## Density, mean nearest-neighbour distance, degree of spin polarisation near the Fermi level and maximum atomic spin moment of crystals that contain palladium from calculation

Using VASP with PBE, the density, mean nearest-neighbour distance, degree of spin polarisation near the Fermi level and maximum atomic spin moment were calculated for 11 crystals that contain palladium, and the table below presents them side by side.

<table>
<tr><th>crystal</th><th>structure</th><th>density (g/cm³)</th><th>mean nearest-neighbour distance (Å)</th><th>degree of spin polarisation (%)</th><th>max. spin moment of an atom (μB)</th></tr>
<tr><td>Co4Pd</td><td>Immm</td><td>9.556</td><td>2.440</td><td>74</td><td>1.78</td></tr>
<tr><td>Fe4Co3Pd</td><td>Cmmm</td><td>8.665</td><td>2.474</td><td>71</td><td>2.83</td></tr>
<tr><td>Fe3Pd2</td><td>I4/mmm</td><td>9.431</td><td>2.527</td><td>53</td><td>2.87</td></tr>
<tr><td>Ni2PdPt</td><td>R3m</td><td>12.915</td><td>2.541</td><td>65</td><td>0.80</td></tr>
<tr><td>Ni3Pd2</td><td>R-3m</td><td>10.014</td><td>2.561</td><td>77</td><td>0.78</td></tr>
<tr><td>PdMoSi</td><td>half-Heusler</td><td>7.372</td><td>2.564</td><td>52</td><td>1.52</td></tr>
<tr><td>Fe2Ni2PdIr3</td><td>Pmm2</td><td>14.364</td><td>2.607</td><td>7</td><td>2.95</td></tr>
<tr><td>MnCoPd2</td><td>Cm</td><td>9.629</td><td>2.613</td><td>60</td><td>3.69</td></tr>
<tr><td>CoPd2Pt</td><td>Cm</td><td>13.390</td><td>2.674</td><td>55</td><td>2.08</td></tr>
<tr><td>SmGa2Pd2</td><td>I4/mmm</td><td>8.519</td><td>2.689</td><td>68</td><td>5.45</td></tr>
<tr><td>MnFePd2</td><td>Pmmm</td><td>9.284</td><td>2.694</td><td>65</td><td>3.79</td></tr>
</table>

The two ends of the table in density are Fe2Ni2PdIr3, with 14.364 g/cm³, and PdMoSi, with 7.372 g/cm³, the former having the highest density and the latter the lowest density. In this table, the density and the maximum atomic spin moment show no clear relation to each other. It is worth remembering that PBE usually overestimates volumes slightly, so the resulting densities are slightly too low.